### Computed Fermi velocity, density of states near the Fermi level, maximum zone-centre phonon frequency without LO shift and volume per atom, crystals of the CsCl type

Calculations with vdW-DF-cx in SIESTA gave the Fermi velocity, density of states near the Fermi level, maximum zone-centre phonon frequency without LO shift and volume per atom shown below for 7 crystals of the CsCl type.

```
crystal,mean Fermi velocity (×10⁵ m/s),DOS within 0.2 eV of the Fermi level (states/eV per atom),"max. phonon at Γ, no LO shift (cm⁻¹)",volume per atom (Å³)
GaCo,2.616,0.74,257.51,11.75
TaMo,8.185,0.58,226.24,16.45
MgSc,3.178,1.24,271.83,22.82
HfIn,3.862,1.23,149.57,21.38
AlIr,4.012,0.33,299.27,13.57
BaIn,5.221,0.80,96.72,37.18
LaHg,3.720,1.32,96.18,28.23
```

The volume per atom is largest for BaIn, at 37.18 Å³, and smallest for GaCo, at 11.75 Å³. Most crystals with a higher density of states near the Fermi level also show a larger volume per atom. Compare MgSc and BaIn. The density of states near the Fermi level is 1.24 states/eV per atom for MgSc and 0.80 states/eV per atom for BaIn, and the volume per atom is 22.82 Å³ for MgSc and 37.18 Å³ for BaIn. The crystal with the higher density of states near the Fermi level thus has the smaller volume per atom, against the tendency.